The table below lists density of states near the Fermi level and work function for 10 films with (001) faces. All values were calculated with r2SCAN in VASP. Structural relaxation was done separately, with PBE.

```
crystal        crystal structure                    film  DOS within 0.2 eV of the Fermi level (states/eV per atom)  work function (eV)
CoMo2S4(001)                C2/m                  10.8 Å                                                      0.716               5.259
CoNi2Si6(001)               Immm                  11.4 Å                                                      0.203               4.920
Ni3Si2Ge(001)                  –  8 Å, Ge at the surface                                                      0.364               4.642
WSi2(001)                 I4/mmm                  11.8 Å                                                      0.378               4.612
Cs2AgF4(001)              I4/mmm                  14.8 Å                                                      0.461               4.435
MnGe(001)                  P2_13                   9.5 Å                                                      0.532               4.355
Ta2VC3(001)                 Immm                  18.6 Å                                                      0.486               3.919
Fe(001)                      bcc                   5.7 Å                                                      0.991               3.758
TiRuSi(001)                 Pnma                  10.9 Å                                                      0.820               3.578
Cs2Mo(001)                  Pnma                   6.3 Å                                                      0.777               1.818
```

Crystals with a larger work function tend to have a lower density of states near the Fermi level. The trend does not hold for CoMo2S4(001) and WSi2(001). Although CoMo2S4(001) has the larger work function (5.259 eV versus 4.612 eV), its density of states near the Fermi level of 0.716 states/eV per atom is higher than the 0.378 states/eV per atom of WSi2(001). At the two ends of the density of states near the Fermi level range sit Fe(001), with 0.991 states/eV per atom, and CoNi2Si6(001), with 0.203 states/eV per atom. For the 4 crystals that contain silicon, the density of states near the Fermi level averages 0.441 states/eV per atom. The other crystals average 0.660 states/eV per atom.